# Maximum zone-centre phonon frequency without LO shift, minimum optical phonon frequency and mean nearest-neighbour distance of crystals that contain zirconium

Here are calculated values for 11 crystals that contain zirconium, covering maximum zone-centre phonon frequency without LO shift, minimum optical phonon frequency and mean nearest-neighbour distance, obtained with MACE-MPA-0 using MACE. Unlike the other columns, the mean atomic mass is simply worked out from the formula.

| crystal | structure | max. phonon at Γ, no LO shift (cm⁻¹) | min. optical phonon at Γ (cm⁻¹) | mean nearest-neighbour distance (Å) | mean atomic mass (u) |
|---|---|---|---|---|---|
| ZrSiGePbO8 | P2 | 692 | 93.36 | 1.90 | 43.93 |
| ZrHfGeSnO8 | I-4 | 708 | 60.06 | 1.95 | 49.09 |
| SrZrAl2O6 | R32 | 766 | −235.87 | 1.98 | 32.88 |
| ZrHfSn2O8 | Pmmm | 740 | 60.53 | 2.10 | 52.93 |
| Ba2ZrTiO6 | P4mm | 718 | 80.18 | 2.20 | 50.97 |
| ZrZn4As2N2 | P4/mmm | 513 | 31.11 | 2.21 | 58.96 |
| ZrTiN2 | P-6m2 | 594 | 190.10 | 2.21 | 41.78 |
| ZrTi3Si4 | Pm | 390 | 129.08 | 2.50 | 43.40 |
| ZrCoAs | half-Heusler | 244 | 212.76 | 2.53 | 75.03 |
| ZrSnPb2Se6 | Cm | 259 | 24.74 | 2.64 | 109.82 |
| Zr2SiGeTe8 | Pmmm | 204 | −51.15 | 2.79 | 108.66 |

The mean atomic mass does not follow the minimum optical phonon frequency in any clear way in this set. Looking at the minimum optical phonon frequency, the extremes are ZrCoAs at 212.76 cm⁻¹ and SrZrAl2O6 at −235.87 cm⁻¹. The mean minimum optical phonon frequency is 133.12 cm⁻¹ over the 3 crystals that contain titanium and 24.44 cm⁻¹ over the others. Where the phonon frequencies in this table come out negative, they stand for imaginary modes. That tells you the structure is not stable in this form.